The table lists the density, formation energy and band gap of 11 crystals that contain calcium, calculated with PBE in VASP.

| crystal | density (g/cm³) | formation energy (eV/atom) | band gap (eV) |
|---|---|---|---|
| Ca2Mg2CdCuS6 (P31m) | 3.12 | −1.126 | 0.00 |
| Sr3CaSi8 (R32) | 3.16 | −0.352 | 0.00 |
| CaSeO3 (Pnma) | 3.69 | −1.888 | 4.16 |
| CaAl8InCo2 (Cmmm) | 3.70 | −0.291 | 0.00 |
| CaYScO4 (I4mm) | 4.14 | −3.200 | 3.47 |
| Ca2ZrTiO6 (I4/m) | 4.21 | −3.198 | 2.87 |
| CaAgAs (P6_3/mmc) | 5.38 | −0.746 | 0.00 |
| CaZrIn2O6 (R32) | 5.62 | −2.198 | 2.54 |
| Ca2CuOsO6 (Fm-3m) | 5.87 | −1.607 | 0.00 |
| CaZn10Cd (P6/mmm) | 6.32 | −0.052 | 0.00 |
| CaZn4Pd (Cmmm) | 6.33 | −0.396 | 0.00 |

The density ranges from 3.12 g/cm³ for Ca2Mg2CdCuS6 to 6.33 g/cm³ for CaZn4Pd. Within this set, knowing the band gap of a crystal says little about its density.